For 10 films with (100) faces, the mean nearest-neighbour distance and surface energy given here come from SevenNet-l3i5 calculations run in SevenNet 0.13.0.

```
crystal	crystal structure	film	mean nearest-neighbour distance (Å)	surface energy (J/m²)
YMnSi(100)	P4/nmm	3.9 Å	2.601	1.7
Ni2Ir3(100)	C2/m	7.5 Å	2.568	2.5
Co2NiCu(100)	I4/mmm	5.1 Å	2.406	2.1
CoGe(100)	C2/m	17.1 Å	2.383	1.6
V8N(100)	P4_2/mnm	8.6 Å	2.194	2.5
GaIn2As2N(100)	Imm2	7.8 Å	2.184	0.3
TiNbO4(100)	I-4m2	5.9 Å	1.921	0.6
ScAlO3(100)	C2/m	12.3 Å	1.842	0.6
NbVO5(100)	Pmn2_1	9.3 Å	1.767	0.5
HfSiO4(100)	P4/nbm	7.5 Å	1.754	0.8
```

For the 4 crystals that contain oxygen, the mean surface energy comes to 0.6 J/m², while the other crystals give 1.8 J/m². Crystals with a higher surface energy mostly have a larger mean nearest-neighbour distance as well, though not without exception. HfSiO4(100) and GaIn2As2N(100) go against this tendency: HfSiO4(100) has the higher surface energy (0.8 J/m² against 0.3 J/m²), yet its mean nearest-neighbour distance is smaller (1.754 Å against 2.184 Å).